**Density and lattice parameter a computed for crystals of space group Pmc2_1 that contain germanium**

Below are density and lattice parameter a of 10 crystals of space group Pmc2_1 that contain germanium. All values were calculated with PBEsol using GPAW 26.7.0.

| crystal | density (g/cm³) | a (Å) |
|---|---|---|
| ZrNiGe2 | 7.64 | 3.0419 |
| ScNbSiGe | 5.99 | 3.7664 |
| ScVSiGe | 5.23 | 3.6945 |
| Ni4Si3Ge | 6.67 | 3.3472 |
| CoPtSiGe | 10.66 | 3.4337 |
| YTaGe2 | 9.29 | 3.9196 |
| TiPtGe2 | 9.88 | 3.3509 |
| ScTaSiGe | 8.24 | 3.7842 |
| Pt2SiGe | 13.08 | 3.6519 |
| ScWSiGe | 8.63 | 4.0660 |

No clear relation between lattice parameter a and density appears in this table. The 3 crystals that contain platinum have a mean density of 11.21 g/cm³, the others one of 7.38 g/cm³. Similar lattice parameter a does not mean similar density: Ni4Si3Ge and TiPtGe2 have 3.3472 Å and 3.3509 Å, yet 6.67 g/cm³ and 9.88 g/cm³.